## Data for crystals that contain gallium: estimated Vickers hardness and Poisson's ratio

Calculations with r2SCAN+D3(BJ) in GPAW were performed for 12 crystals that contain gallium, and the resulting estimated Vickers hardness and Poisson's ratio are collected in the table below.

```
crystal,structure,estimated Vickers hardness (GPa),Poisson's ratio
GaIn3Sb4,Amm2,4,0.284
AlGaInSb3,P3m1,4,0.271
GaIn3Sb2P2,Amm2,4,0.288
AlGa2Sb3,I-4m2,5,0.249
AlGaInAs3,P3m1,6,0.272
GaIn3P4,Amm2,6,0.282
AlGaSbAs,Pmm2,6,0.252
AlGa2As3,I-4m2,7,0.249
GaAs,wurtzite,7,0.246
GaAlP2,P-4m2,8,0.258
AlGa2P3,I-4m2,8,0.255
GaBP2,P-4m2,13,0.209
```

As a rule, the crystals with the higher estimated Vickers hardness are those with the lower Poisson's ratio. GaAlP2 and AlGa2Sb3 run against this tendency. Although GaAlP2 has the higher estimated Vickers hardness (8 GPa, compared with 5 GPa for AlGa2Sb3), its Poisson's ratio of 0.258 is higher than the 0.249 of AlGa2Sb3. The lowest Poisson's ratio is obtained for GaBP2, with 0.209, and the highest for GaIn3Sb2P2, with 0.288.